### Densities of states near the Fermi level computed for crystals that contain platinum

For 8 crystals that contain platinum, the table reports densities of states near the Fermi level as obtained from calculations with WC. These calculations were carried out in Elk 10.4.9. All calculations start from structures that had been relaxed with r2SCAN. The mean atomic mass is included for reference. It is obtained from the formula rather than computed.

| crystal | structure | mean atomic mass (u) | DOS within 0.2 eV of the Fermi level (states/eV per atom) |
|---|---|---|---|
| CoPtSi4 | P4/mmm | 61.06 | 0.21 |
| Al3NiCuPt | P4mm | 66.38 | 0.30 |
| Al4NiPt2Ru | Cmmm | 82.23 | 0.34 |
| PtSn2 | fluorite | 144.17 | 0.36 |
| In2Pt | antifluorite | 141.57 | 0.39 |
| ScPt2Sn | Heusler | 138.46 | 0.52 |
| Pt3W | I4/mmm | 192.27 | 0.70 |
| CdPt3 | Cu3Au type | 174.41 | 1.01 |

At 1.01 states/eV per atom, the density of states near the Fermi level of CdPt3 is the highest in the set. At 0.21 states/eV per atom, that of CoPtSi4 is the lowest. Crystals with a higher density of states near the Fermi level tend to have a higher mean atomic mass. The trend does not hold for ScPt2Sn relative to PtSn2. The density of states near the Fermi level is higher for ScPt2Sn (0.52 states/eV per atom) than for PtSn2 (0.36 states/eV per atom). The mean atomic mass of ScPt2Sn (138.46 u) is nonetheless lower than that of PtSn2 (144.17 u).